### Calculated maximum atomic spin moment, degree of spin polarisation near the Fermi level and density of states near the Fermi level of crystals that contain cobalt

The table lists the maximum atomic spin moment, degree of spin polarisation near the Fermi level and density of states near the Fermi level of 14 crystals that contain cobalt, calculated with PBE in Quantum ESPRESSO. The formula alone fixes the mean atomic mass, so it is not a result of the calculations.

| crystal | structure | max. spin moment of an atom (μB) | mean atomic mass (u) | degree of spin polarisation (%) | DOS within 0.2 eV of the Fermi level (states/eV per atom) |
|---|---|---|---|---|---|
| Al2Co | CdI2 type | 0.65 | 37.63 | 11 | 0.6 |
| MnAlCoCu | P4mm | 3.31 | 51.10 | 2 | 0.5 |
| Mn2FeCo | F-43m | 2.66 | 56.16 | 67 | 1.0 |
| Fe7Co | Cmmm | 2.56 | 56.23 | 18 | 0.9 |
| Fe4Co | I4/mmm | 2.68 | 56.46 | 6 | 0.5 |
| Fe2CoNi3 | C2 | 2.74 | 57.78 | 67 | 0.9 |
| FeCo3Ni4 | P2/m | 2.71 | 58.43 | 72 | 1.1 |
| ScCoPd | Imma | 1.34 | 70.10 | 38 | 0.9 |
| Co2PbCO | Fmmm | 0.12 | 70.62 | 4 | 0.5 |
| AlCoAg2 | Heusler | 1.51 | 75.41 | 71 | 1.2 |
| FeCo2Ni4Pt | P4mm | 2.82 | 75.45 | 63 | 1.0 |
| Fe2Co3Pt2 | I4/mmm | 2.88 | 96.95 | 68 | 1.1 |
| Co2Ir | CdI2 type | 1.85 | 103.36 | 32 | 1.3 |
| CoIr | NiAs type | 1.77 | 125.58 | 18 | 1.4 |

The highest degree of spin polarisation near the Fermi level belongs to FeCo3Ni4, at 72 %, and the lowest degree of spin polarisation near the Fermi level to MnAlCoCu, at 2 %. As a tendency, the degree of spin polarisation near the Fermi level is higher where the density of states near the Fermi level is higher. The tendency does not hold for CoIr against Mn2FeCo. With a density of states near the Fermi level of 1.4 states/eV per atom against 1.0 states/eV per atom, CoIr still has a degree of spin polarisation near the Fermi level of 18 %, which is lower than the 67 % of Mn2FeCo. Split the table: 3 crystals contain nickel, with a mean degree of spin polarisation near the Fermi level of 67 %. The others average 30 %.